## Exercise: formation energy and minimum direct gap across crystals that contain phosphorus

Using VASP 6.6.1 with LDA, formation energy and minimum direct gap were computed for 8 crystals that contain phosphorus, and these values make up the table below.

| crystal | structure | formation energy (eV/atom) | minimum direct gap (eV) |
|---|---|---|---|
| LiGePO5 | Pnma | -2.42 | 3.650 |
| B6AsP2N3 | P31m | -0.30 | 0.281 |
| InPb2PO6 | P4/mmm | -1.61 | 0.855 |
| Al3Ga3As2P4 | Pmm2 | -0.46 | 1.365 |
| AlIn6P7 | I-4m2 | -0.27 | 0.859 |
| In7AsP6 | R3m | -0.21 | 0.310 |
| IrPS | Pmn2_1 | -0.86 | 1.560 |
| Al2GaAsP2 | Imm2 | -0.50 | 1.445 |

As a rule, though not without exceptions, a larger minimum direct gap goes with a lower formation energy in this table. Compare Al3Ga3As2P4 with InPb2PO6. With 1.365 eV against 0.855 eV, Al3Ga3As2P4 has the larger minimum direct gap, and still its formation energy is higher: -0.46 eV/atom against -1.61 eV/atom. Reading down the column, LiGePO5 has the largest minimum direct gap, 3.650 eV, and B6AsP2N3 the smallest, 0.281 eV.